# Band gaps in crystals of space group I-4m2

I ran PBE0 calculations in VASP 6.6.1 for 13 crystals of space group I-4m2, and the table collects the resulting band gaps. I used crystal structures that had already been relaxed with r2SCAN. I include the mean atomic mass for reference. It depends only on the formula.

| crystal | mean atomic mass (u) | band gap (eV) |
|---|---|---|
| ZrHfO4 | 56 | 6.46 |
| AlGa2N3 | 35 | 4.49 |
| ScAl2InN4 | 34 | 3.90 |
| Zn5SeS4 | 53 | 3.72 |
| Zn2CdS3 | 57 | 3.44 |
| In2H2C | 49 | 1.91 |
| Lu2H2C | 73 | 1.85 |
| In5SbP4 | 82 | 1.30 |
| GaIn2As3 | 87 | 1.13 |
| In3SbAs2 | 103 | 0.70 |
| Hg5SeS4 | 121 | 0.51 |
| In5SbAs4 | 100 | 0.50 |
| In5As4N | 89 | 0.47 |

ZrHfO4 has the largest band gap here (6.46 eV), while In5As4N sits at the other end with 0.47 eV. I see a general tendency for the band gap to be smaller when the mean atomic mass is higher. It is a tendency, not a law. The rule does not hold for ZrHfO4 compared with ScAl2InN4. Its mean atomic mass is higher (56 u versus 34 u), but its band gap is larger (6.46 eV versus 3.90 eV). In3SbAs2 and In5As4N also go against the trend. With 103 u, the mean atomic mass of In3SbAs2 is higher than the 89 u of In5As4N, but its band gap is larger, at 0.70 eV compared with 0.47 eV.